The table below gives the band gap, electron affinity and ionisation energy for 9 films with (110) faces. All values were obtained from HSE06 calculations carried out in VASP. The geometries underlying these results were relaxed with PBEsol in a preceding step.

| crystal | crystal structure | film | band gap (eV) | electron affinity (eV) | ionisation energy (eV) |
|---|---|---|---|---|---|
| MgScGa(110) | – | 9 Å, Sc at the surface | 0.41 | 3.75 | 4.2 |
| GeSnTe2(110) | P4/mmm | 12.2 Å | 0.69 | 3.64 | 4.3 |
| ScInN2(110) | P4/mmm | 11.4 Å | 0.91 | 3.26 | 4.2 |
| ZnTe(110) | zinc blende | 10.7 Å | 2.55 | 3.10 | 5.6 |
| Mg5Zn5Te6Se4(110) | – | 11 Å, Se at the surface | 2.61 | 3.45 | 6.1 |
| BeSe(110) | zinc blende | 9.1 Å | 3.04 | 3.54 | 6.6 |
| KH(110) | rock salt | 11.9 Å | 3.27 | 0.84 | 4.1 |
| BN(110) | zinc blende | 5.1 Å | 3.98 | 3.43 | 7.4 |
| CsI(110) | CsCl type | 15.9 Å | 4.43 | 1.19 | 5.6 |

The electron affinity and the band gap are inversely correlated: where the electron affinity is larger, the band gap is usually smaller. For BeSe(110) and ScInN2(110) the trend is reversed: BeSe(110) has the larger electron affinity of the two (3.54 eV against 3.26 eV), while its band gap is larger (3.04 eV against 0.91 eV).

A further exception concerns BN(110) and ZnTe(110): BN(110) has the larger electron affinity (3.43 eV against 3.10 eV), yet its band gap of 3.98 eV is larger than the 2.55 eV found for ZnTe(110). Among the crystals considered, MgScGa(110) has the largest electron affinity (3.75 eV), whereas KH(110) has the smallest electron affinity (0.84 eV).